# Computed density of states near the Fermi level, substitution energy and change in volume per atom, point defects in crystals that contain cadmium

The density of states near the Fermi level, substitution energy and change in volume per atom shown here were calculated for 9 point defects in crystals that contain cadmium with VASP at the PBEsol level.

```
crystal   crystal structure                      defect  DOS within 0.4 eV of the Fermi level (states/eV per atom)  substitution energy (eV)  change in volume (%)
LiCdC12              P6/mmm  In-doped, cell of 56 atoms                                                      0.176                     0.567                  -4.5
CdO               rock salt  Hg-doped, cell of 32 atoms                                                      0.215                     1.754                   0.7
CdSiTeC                P3m1   B-doped, cell of 36 atoms                                                      0.230                     0.173                  -1.4
Li2CdAu             Heusler  Ga-doped, cell of 32 atoms                                                      0.292                     0.039                  -0.6
Li6Tl5Cd               P3m1  Sn-doped, cell of 36 atoms                                                      0.335                    -0.294                  -0.2
Al5Cd2               I4/mmm  Ag-doped, cell of 35 atoms                                                      0.374                    -0.327                  -1.0
Li6ZnCd                R-3m  Cu-doped, cell of 32 atoms                                                      0.408                     0.019                  -2.5
CdSnAs2                R-3m  Zn-doped, cell of 28 atoms                                                      0.508                     0.121                  -1.3
Nb2Cd3P4              P-43m  Ag-doped, cell of 36 atoms                                                      0.558                    -0.153                  -0.5
```

The highest substitution energy belongs to Hg-doped CdO with 1.754 eV, the lowest substitution energy to Ag-doped Al5Cd2 with -0.327 eV. Substitution energy and density of states near the Fermi level mostly change in opposite directions, with higher substitution energies going along with lower densities of states near the Fermi level. Zn-doped CdSnAs2 and Sn-doped Li6Tl5Cd go against this. Zn-doped CdSnAs2 has the higher substitution energy (0.121 eV against -0.294 eV), yet its density of states near the Fermi level, 0.508 states/eV per atom, is higher than that of Sn-doped Li6Tl5Cd, 0.335 states/eV per atom. Ag-doped Nb2Cd3P4 and Ag-doped Al5Cd2 also run against the trend. The substitution energy of Ag-doped Nb2Cd3P4 is higher (-0.153 eV against -0.327 eV), but the density of states near the Fermi level of Ag-doped Nb2Cd3P4, 0.558 states/eV per atom, is higher than the 0.374 states/eV per atom found for Ag-doped Al5Cd2.

Defect energies are given for neutral defects, with atoms exchanged with the pure elements.